# The density of states near the Fermi level and work function of films with (100) faces

The table below lists the density of states near the Fermi level and work function of 9 films with (100) faces, all calculated with r2SCAN+rVV10 in VASP. The crystal structures used here had been relaxed beforehand with a different method, PBEsol.

```
crystal         crystal structure    film  DOS within 0.2 eV of the Fermi level (states/eV per atom)  work function (eV)
W4Mo(100)                    C2/m   6.4 Å                                                      0.893                4.52
Ni2CuSn(100)                 Ama2   8.5 Å                                                      0.630                4.81
Ba3Al2Si2(100)               Immm   6.4 Å                                                      0.585                2.66
Ga5W2(100)                 P4/mbm  13.6 Å                                                      0.490                4.75
Cu3Sn(100)                   Pmmn   4.3 Å                                                      0.487                4.65
OsO2(100)                  rutile   8.9 Å                                                      0.422                5.50
HgTe(100)                   I-4m2   8.8 Å                                                      0.353                4.77
Al5Ni2(100)                  C2/m   8.9 Å                                                      0.334                4.11
Pd2SiGe(100)                 P2_1   4.9 Å                                                      0.297                4.58
```

The density of states near the Fermi level does not appear to follow the work function in any clear way for this set of crystals.